# Effective hole mass and electronic permittivity for a set of crystals that contain gallium

The table lists effective hole mass and electronic permittivity for 7 crystals that contain gallium. All values were obtained from r2SCAN calculations in the unnamed plane-wave code. The structures used here come from relaxations with PBEsol.

| crystal | hole mass (mₑ) | electronic relative permittivity |
|---|---|---|
| GaInC3N6 (R3c) | 1.9 | 4.0 |
| GaAlN2 (P3m1) | 0.7 | 4.8 |
| ScAl3Ga2N6 (Cm) | 2.8 | 5.1 |
| Sc2Al3GaN6 (C2/m) | 0.5 | 6.7 |
| AlGa2InS6 (R3) | 0.6 | 8.1 |
| GaInS3 (R-3) | 0.6 | 8.5 |
| Sc3GaN4 (C2/m) | 0.5 | 8.7 |

Across the set, electronic permittivity spans 4.0 (GaInC3N6) to 8.7 (Sc3GaN4). Where the electronic permittivity is higher, the effective hole mass is usually smaller. This does not hold for GaInS3 and Sc2Al3GaN6: GaInS3 has the higher electronic permittivity (8.5 against 6.7), but its effective hole mass is larger (0.6 mₑ against 0.5 mₑ).

Calculations of this kind do not show whether all of these crystals can be made, and some exist only on paper.